Using VASP with r2SCAN+D4, the ionisation energy, electron affinity and minimum direct gap were calculated for 10 films that contain aluminium, and the table below presents them side by side. It should be kept in mind that the geometries come from a prior relaxation with PBE.

| crystal | crystal structure | film | ionisation energy (eV) | electron affinity (eV) | minimum direct gap (eV) |
|---|---|---|---|---|---|
| Al4SbAs2P(11-20) | – | 8 Å, Sb at the surface | 5.41 | 4.19 | 1.506 |
| Al2PN(110) | – | 8 Å, N at the surface | 5.13 | 4.12 | 1.009 |
| AlP(110) | – | 8 Å, P at the surface | 6.05 | 4.27 | 2.112 |
| Al5SbAsP3(100) | – | 8 Å, Sb at the surface | 5.69 | 4.17 | 1.535 |
| Al2AsP(110) | – | 8 Å, As at the surface | 5.76 | 4.23 | 1.986 |
| Al8BiSbAs4P2(11-20) | – | 8 Å, Bi at the surface | 5.24 | 4.07 | 1.468 |
| Al2O3(0001) | R-3c | 8.7 Å | 6.88 | 1.36 | 5.542 |
| Al5As2P3(100) | – | 8 Å, As at the surface | 5.89 | 4.22 | 1.708 |
| AlB2P3(110) | Cmc2_1 | 5.2 Å | 5.67 | 4.55 | 1.370 |
| Al2SbP(110) | – | 8 Å, Sb at the surface | 4.58 | 4.19 | 0.689 |

The electron affinity does not appear to follow the ionisation energy in any clear way for these crystals.